Here are 11 crystals that contain silicon with their density, formation energy and volume per atom, calculated with rev-vdW-DF2 using VASP. The mean atomic mass in the table is not a calculated result. It follows directly from the formula.

```json
[
  {"crystal": "SiC", "structure": "R-3m", "mean atomic mass (u)": 20.05, "density (g/cm³)": 2.91, "formation energy (eV/atom)": 0.467, "volume per atom (Å³)": 11.432},
  {"crystal": "SiGe2PbTe5", "structure": "P3m1", "mean atomic mass (u)": 113.17, "density (g/cm³)": 6.56, "formation energy (eV/atom)": -0.062, "volume per atom (Å³)": 28.645},
  {"crystal": "Si3GeSn2C4", "structure": "P3m1", "mean atomic mass (u)": 44.23, "density (g/cm³)": 5.03, "formation energy (eV/atom)": 0.159, "volume per atom (Å³)": 14.604},
  {"crystal": "LaNi2Si2", "structure": "I4/mmm", "mean atomic mass (u)": 62.49, "density (g/cm³)": 6.39, "formation energy (eV/atom)": -0.791, "volume per atom (Å³)": 16.245},
  {"crystal": "WSiC2O8", "structure": "P3", "mean atomic mass (u)": 30.33, "density (g/cm³)": 2.75, "formation energy (eV/atom)": -1.384, "volume per atom (Å³)": 18.307},
  {"crystal": "Si3GeC2", "structure": "P3m1", "mean atomic mass (u)": 30.15, "density (g/cm³)": 3.58, "formation energy (eV/atom)": 0.119, "volume per atom (Å³)": 13.987},
  {"crystal": "ZnSiPb2O5", "structure": "P3m1", "mean atomic mass (u)": 65.32, "density (g/cm³)": 7.52, "formation energy (eV/atom)": -1.258, "volume per atom (Å³)": 14.433},
  {"crystal": "WSi2GeO8", "structure": "I-42m", "mean atomic mass (u)": 36.72, "density (g/cm³)": 4.93, "formation energy (eV/atom)": -2.001, "volume per atom (Å³)": 12.367},
  {"crystal": "SiTe3S", "structure": "Cm", "mean atomic mass (u)": 88.59, "density (g/cm³)": 5.28, "formation energy (eV/atom)": 0.036, "volume per atom (Å³)": 27.884},
  {"crystal": "SiGe2", "structure": "I4/mmm", "mean atomic mass (u)": 57.78, "density (g/cm³)": 5.17, "formation energy (eV/atom)": 0.423, "volume per atom (Å³)": 18.577},
  {"crystal": "Si3Ge2Pb3C4", "structure": "P3m1", "mean atomic mass (u)": 74.93, "density (g/cm³)": 6.99, "formation energy (eV/atom)": 0.711, "volume per atom (Å³)": 17.794}
]
```

Broadly speaking, a crystal with a higher density also has a higher mean atomic mass, but the pattern is not strict. Compare ZnSiPb2O5 with SiGe2PbTe5. The density of ZnSiPb2O5 is higher (7.52 g/cm³ against 6.56 g/cm³), and still its mean atomic mass of 65.32 u is lower than that of SiGe2PbTe5, which is 113.17 u. Volume per atom explains it: 28.645 Å³ for SiGe2PbTe5 against 14.433 Å³ for ZnSiPb2O5. Dividing the heavier mean mass of SiGe2PbTe5 by that larger volume still leaves it with the lower density. In terms of density, the range runs from 2.75 g/cm³ for WSiC2O8 up to 7.52 g/cm³ for ZnSiPb2O5. Averaged over the 3 crystals that contain lead, the density comes to 7.02 g/cm³. For the rest it is 4.50 g/cm³.